For 6 crystals that contain thallium, minimum direct gaps were calculated with r2SCAN in VASP and are given in the table. Relaxation of the structures had been done with r2SCAN+rVV10, ahead of the calculations listed here. The mean atomic mass came from the formula, not from the calculations.

| crystal | structure | mean atomic mass (u) | minimum direct gap (eV) |
|---|---|---|---|
| TlI | zinc blende | 165.64 | 3.07 |
| TlI | CsCl type | 165.64 | 2.41 |
| Tl3AsSeS2 | Cm | 118.74 | 1.18 |
| Tl2O | R-3m | 141.59 | 0.94 |
| TlI | Cmcm | 165.64 | 2.46 |
| TlI | rock salt | 165.64 | 2.35 |

In most pairs of crystals, the one with the larger minimum direct gap also had the higher mean atomic mass. The comparison of Tl3AsSeS2 with Tl2O ran the other way. With 1.18 eV against 0.94 eV, Tl3AsSeS2 had the larger minimum direct gap, yet its mean atomic mass of 118.74 u was lower than the 141.59 u of Tl2O. In minimum direct gap, the table spanned 0.94 eV (Tl2O) to 3.07 eV (TlI (zinc blende)).